The table below lists the work function and density of states near the Fermi level of 9 films with (111) faces that contain tantalum, all calculated with PBE in GPAW.

| crystal | crystal structure | film | work function (eV) | DOS within 0.2 eV of the Fermi level (states/eV per atom) |
|---|---|---|---|---|
| Ti2Ta(111) | – | 14 Å, Ta at the surface | 4.952 | 1.66 |
| TaCo3(111) | Cu3Au type | 8.4 Å | 4.879 | 1.64 |
| TiTa4(111) | – | 10 Å, Ti at the surface | 3.462 | 1.41 |
| Ta(111) | bcc | 16.3 Å | 3.852 | 1.26 |
| Ta4Au(111) | – | 10 Å, Au at the surface | 4.604 | 1.17 |
| Cs2TaCl6(111) | Fm-3m | 18.4 Å | 3.248 | 1.03 |
| TaIr3(111) | Cu3Au type | 6.8 Å | 5.180 | 0.87 |
| TaNi2Cu3(111) | – | 13 Å, Ta at the surface | 3.929 | 0.87 |
| Ta4W(111) | – | 10 Å, W at the surface | 4.241 | 0.84 |

The work function does not follow the density of states near the Fermi level in any obvious way here. Of all the crystals listed, TaIr3(111) has the largest work function (5.180 eV) and Cs2TaCl6(111) the smallest (3.248 eV).